In VASP 6.6.1, with PBEsol, the refractive index, minimum optical phonon frequency, maximum zone-centre phonon frequency without LO shift and minimum direct gap were calculated for 11 crystals that contain tin, and the table reports the results.

```
crystal             long-wavelength refractive index  min. optical phonon at Γ (cm⁻¹)  max. phonon at Γ, no LO shift (cm⁻¹)  minimum direct gap (eV)
Zr2SiSnO8 (Pmmm)                               2.158                          −117.30                                 841.2                    1.621
HfTiSn2O6 (Amm2)                               2.594                           −99.56                                 730.2                    1.922
TiSnPb2O6 (Imm2)                               2.574                           −57.39                                 772.8                    2.587
BaNaNbSnO6 (F-43m)                             2.180                           −52.89                                 836.6                    3.394
TiSi2SnO8 (Pmmm)                               2.193                            17.24                                 895.4                    1.415
BaHf2SnO6 (Pmm2)                               2.302                            31.43                                 730.3                    3.182
Si2GeSnO8 (C2)                                 1.647                            67.21                                1073.4                    3.376
Si2SnC3 (P6_3mc)                               2.828                            71.61                                 909.0                    2.383
GeSnS4 (I-4)                                   2.451                            76.73                                 383.7                    1.999
SrLi2SnS4 (I-42m)                              2.313                            96.10                                 374.3                    2.416
GeSnO4 (Pnc2)                                  2.191                           150.37                                 746.2                    1.384
```

Between the refractive index and the minimum direct gap, no clear relation can be seen in these results. As is customary, imaginary phonon frequencies are listed in this table as negative numbers. Any such value indicates that the structure is unstable in this form.